Take 7 crystals of three elements. Their effective hole mass and minimum direct gap were worked out with rev-vdW-DF2 in VASP 6.6.1, and that is what the table shows. Before any of this, the structures had been relaxed with a different method, PBE+D3(BJ). We didn't calculate the mean atomic mass. You can read it off the chemical formula.

| crystal | structure | hole mass (mₑ) | minimum direct gap (eV) | mean atomic mass (u) |
|---|---|---|---|---|
| Ga5InTe6 | Cm | 0.2 | 0.617 | 102.4 |
| Sn4Se5S3 | Pm | 0.7 | 0.720 | 80.5 |
| TiAsCl | P3m1 | 1.7 | 0.863 | 52.7 |
| W2SeS3 | Pmn2_1 | 0.7 | 1.323 | 90.5 |
| MoSeS | C2/m | 0.8 | 1.331 | 69.0 |
| WMo3S8 | Cm | 0.7 | 1.506 | 60.7 |
| AlAgCl4 | C2/m | 3.0 | 3.042 | 46.1 |

Of all the crystals here, the minimum direct gap is largest for AlAgCl4 (3.042 eV) and smallest for Ga5InTe6 (0.617 eV). Looking across the table, a higher mean atomic mass tends to come with a smaller minimum direct gap. An exception is MoSeS: its mean atomic mass is higher than that of TiAsCl (69.0 u against 52.7 u), yet its minimum direct gap is larger (1.331 eV against 0.863 eV).